**Calculated change in volume per atom, distance to the site's neighbours and gap between filled and empty levels for point defects in crystals that contain magnesium**

r2SCANh calculations in the unnamed code supply the change in volume per atom, distance to the site's neighbours and gap between filled and empty levels for the 6 point defects in crystals that contain magnesium of this table.

```
crystal      crystal structure                      defect  change in volume (%)  mean distance to neighbours (Å)  gap between filled and empty levels (eV)
MgTe                  wurtzite  Co-doped, cell of 48 atoms                 -0.74                           2.6578                                      2.71
Mg3Pb4Se4S3                R3m  As-doped, cell of 42 atoms                 -0.48                           2.8480                                      0.00
BaMgF4                  Cmc2_1  Zn-doped, cell of 24 atoms                  0.66                           2.0330                                      7.95
MgInAg2F7                 Imma  Tl-doped, cell of 44 atoms                  0.74                           2.1621                                      2.54
MgSiN2                  Pna2_1                    12.5% Sb                  3.67                           2.4016                                      1.34
Mg2VO3                    Immm   S-doped, cell of 36 atoms                  4.51                           2.3022                                      3.09
```

Where the gap between filled and empty levels is larger, the distance to the site's neighbours is usually smaller. Co-doped MgTe runs against this: its gap between filled and empty levels is larger than that of Tl-doped MgInAg2F7 (2.71 eV against 2.54 eV), yet its distance to the site's neighbours is larger (2.6578 Å against 2.1621 Å). At 7.95 eV, the gap between filled and empty levels of Zn-doped BaMgF4 is the largest in the table. That of As-doped Mg3Pb4Se4S3, at 0.00 eV, is the smallest.